### Calculated minimum optical phonon frequency, maximum zone-centre phonon frequency without LO shift and density of crystals that contain indium

We calculated the minimum optical phonon frequency, maximum zone-centre phonon frequency without LO shift and density of 9 crystals that contain indium with MACE-MPA-0, using MACE 0.3.16, and collected the results in the table. The mean atomic mass is not a calculated result. It follows directly from the formula.

```
crystal             min. optical phonon at Γ (cm⁻¹)  max. phonon at Γ, no LO shift (cm⁻¹)  mean atomic mass (u)  density (g/cm³)
In2CdGeAs4 (I-42m)                             46.2                                 227.3                    89             5.28
CaLiIn2 (F-43m)                               113.0                                 245.3                    69             4.79
InAuO (P4/mmm)                               -149.5                                 277.4                   109            10.15
GaInAsP (P3m1)                                 59.1                                 299.1                    73             4.78
GaInSbN (R3m)                                  59.7                                 464.8                    80             5.98
Ba3In2Se3O3 (Imm2)                           -119.1                                 573.1                    84             5.33
ScIn2BiO6 (P-3m1)                             -70.3                                 577.3                    58             6.65
MgAlInO4 (R3m)                                118.9                                 670.1                    33             4.73
AlGaInN3 (Cmc2_1)                              84.1                                 716.2                    42             5.57
```

The minimum optical phonon frequency ranges from -149.5 cm⁻¹ for InAuO up to 118.9 cm⁻¹ for MgAlInO4. Where the mean atomic mass is higher, the minimum optical phonon frequency is usually lower. One pair that goes against it is GaInSbN (mean atomic mass 80 u, minimum optical phonon frequency 59.7 cm⁻¹) and ScIn2BiO6 (mean atomic mass 58 u, minimum optical phonon frequency -70.3 cm⁻¹). GaInSbN has the higher mean atomic mass, yet its minimum optical phonon frequency is higher. Take the 4 crystals that contain oxygen. Their mean minimum optical phonon frequency is -55.0 cm⁻¹, against 72.4 cm⁻¹ for the others.

When a phonon frequency in the table is negative, it is really imaginary. The structure is then not stable in the form given. Not all of these crystals may be possible to make, and calculations of this kind cannot decide that. Some exist only on paper.